Table of defect formation energy and density of states near the Fermi level for oxygen vacancies

Calculations with r2SCAN in VASP give the defect formation energy and density of states near the Fermi level for each of the 13 oxygen vacancies in the table.

| crystal | crystal structure | defect | defect formation energy (eV) | DOS within 0.4 eV of the Fermi level (states/eV per atom) |
|---|---|---|---|---|
| Ti5Ge3O | P6_3/mcm | O vacancy, cell of 35 atoms | 5.0 | 0.557 |
| IrRuO4 | P-42_1m | O vacancy (next to 1 Ir and 2 Ru), cell of 23 atoms | 4.0 | 0.535 |
| Ba2IrO4 | I4/mmm | O vacancy (next to 2 Ir), cell of 34 atoms | 3.4 | 0.493 |
| IrWO6 | P4/mmm | O vacancy (next to 2 Ir), cell of 31 atoms | 2.6 | 0.423 |
| AgO | P4_2/mmc | O vacancy, cell of 31 atoms | 0.6 | 0.398 |
| TiNbRu2O8 | Cmmm | O vacancy (next to 1 Nb, 1 Ru and 1 Ti), cell of 23 atoms | 4.5 | 0.330 |
| NbPbO3 | cubic perovskite | O vacancy, cell of 39 atoms | 4.5 | 0.282 |
| TaWO4 | Cmmm | O vacancy (next to 1 Ta and 2 W), cell of 23 atoms | 4.6 | 0.266 |
| Ba6NO3F2 | C2/m | O vacancy (site 1 of 2), cell of 35 atoms | 6.5 | 0.260 |
| ReW2O9 | Cmmm | O vacancy (site 1 of 4), cell of 23 atoms | 3.7 | 0.244 |
| AuO | C2/c | O vacancy, cell of 31 atoms | 1.7 | 0.177 |
| Sc2CO | R-3m | O vacancy, cell of 27 atoms | 6.9 | 0.143 |
| Mg2ZnHgO4 | P4/mmm | O vacancy (next to 2 Hg and 4 Mg), cell of 31 atoms | 1.2 | 0.002 |

No crystal in the table has a density of states near the Fermi level above that of the O vacancy in Ti5Ge3O, which is 0.557 states/eV per atom, and none has one below that of the O vacancy in Mg2ZnHgO4, which is 0.002 states/eV per atom. Sorting the crystals by density of states near the Fermi level leaves the defect formation energy without any clear order, so the two appear unrelated in this set. If we take only the 3 crystals that contain iridium, the mean density of states near the Fermi level is 0.484 states/eV per atom. The crystals outside this group give a mean of 0.266 states/eV per atom.